Calculated minimum optical phonon frequency and shear modulus, crystals of three elements

The table lists minimum optical phonon frequency and shear modulus for 9 crystals of three elements. I calculated all values with PET-MAD-S 1.6 in UPET.

| crystal | structure | min. optical phonon at Γ (cm⁻¹) | shear modulus (GPa) |
|---|---|---|---|
| Zn5Cd2Te7 | R3m | 19.9 | 20 |
| CuAg2Sn | Pmmn | 49.5 | 23 |
| CdSiB4 | Pmmm | -193.1 | 46 |
| Ga2BP3 | P3m1 | 81.6 | 68 |
| HfSiS | P4/nmm | 102.5 | 90 |
| ZrV3Si4 | Pm | 168.5 | 104 |
| TaMoC2 | P-6 | 132.1 | 136 |
| Ta5VN6 | P-6 | 157.1 | 163 |
| WMo5N6 | C2/m | 98.5 | 164 |

- WMo5N6 has the highest shear modulus in the table, 164 GPa. Zn5Cd2Te7 has the lowest, 20 GPa.
- Where the shear modulus is higher, the minimum optical phonon frequency is mostly higher as well.
- One exception: WMo5N6 has a higher shear modulus than ZrV3Si4, 164 GPa against 104 GPa, but its minimum optical phonon frequency is lower, 98.5 cm⁻¹ against 168.5 cm⁻¹.

Where the table shows a frequency below zero, the mode is imaginary. So the structure, in this form, is not stable.